**Calculated values of density, mean nearest-neighbour distance and formation energy for crystals of space group Cccm**

The table lists the density, mean nearest-neighbour distance and formation energy of 7 crystals of space group Cccm, calculated with PET-OMat-S in UPET 0.3.1.

| crystal | density (g/cm³) | mean nearest-neighbour distance (Å) | formation energy (eV/atom) |
|---|---|---|---|
| MgGa2S4 | 3.3 | 2.37 | -0.76 |
| CaGa2S4 | 3.2 | 2.40 | -1.11 |
| SrGa2S4 | 3.4 | 2.42 | -1.17 |
| Al4NiAu | 6.4 | 2.56 | -0.34 |
| Al4CuAu | 6.3 | 2.61 | -0.18 |
| Al4AuPd | 6.7 | 2.66 | -0.39 |
| SrAl3Ga | 3.5 | 2.80 | -0.28 |

Across the table, the formation energy ranged from -1.17 eV/atom for SrGa2S4 to -0.18 eV/atom for Al4CuAu. The formation energy mostly rose with the mean nearest-neighbour distance across the table.

An exception appeared between SrGa2S4 and MgGa2S4. The mean nearest-neighbour distance was 2.42 Å for SrGa2S4 and 2.37 Å for MgGa2S4, but the formation energy was -1.17 eV/atom and -0.76 eV/atom, so the formation energy of SrGa2S4 was lower. For the 3 entries that contain sulfur, the mean formation energy came to -1.01 eV/atom. For the others it came to -0.30 eV/atom. The series MgGa2S4 -0.76 eV/atom, CaGa2S4 -1.11 eV/atom, SrGa2S4 -1.17 eV/atom differed in one element only, taken down a group, and the formation energy dropped at each step.